**Calculated Poisson's ratio and maximum zone-centre phonon frequency without LO shift for crystals that contain nitrogen**

The table below lists the Poisson's ratio and maximum zone-centre phonon frequency without LO shift of 9 crystals that contain nitrogen, which I calculated with MACE-MPA-0 in MACE 0.3.16.

```
crystal    structure  Poisson's ratio  max. phonon at Γ, no LO shift (cm⁻¹)
ZrHf3C3N        Pmmm           0.2162                                 645.4
Y2Sc5N7         C2/m           0.1869                                 636.2
HfNbCN          P3m1           0.2591                                 615.2
Li5HfAs2N     P4/mmm           0.2302                                 569.1
ZrCrCN        P4/mmm           0.2252                                 548.8
HfVN2           P3m1           0.2936                                 510.9
VWCN            P3m1           0.3247                                 473.3
Hf5NbN6        P-3m1           0.3077                                 467.5
La3AlN         Pm-3m           0.2717                                 206.5
```

As a rule in this table, a higher Poisson's ratio goes together with a lower maximum zone-centre phonon frequency without LO shift. An exception is HfNbCN: its Poisson's ratio is higher than that of ZrCrCN (0.2591 against 0.2252), yet its maximum zone-centre phonon frequency without LO shift is higher (615.2 cm⁻¹ against 548.8 cm⁻¹). I see the same break in the pattern for VWCN compared with La3AlN. VWCN has a higher Poisson's ratio, 0.3247 to 0.2717, while its maximum zone-centre phonon frequency without LO shift (473.3 cm⁻¹) is higher than that of La3AlN (206.5 cm⁻¹). Of all entries, VWCN comes out with the highest Poisson's ratio (0.3247). The lowest Poisson's ratio is that of Y2Sc5N7, at 0.1869.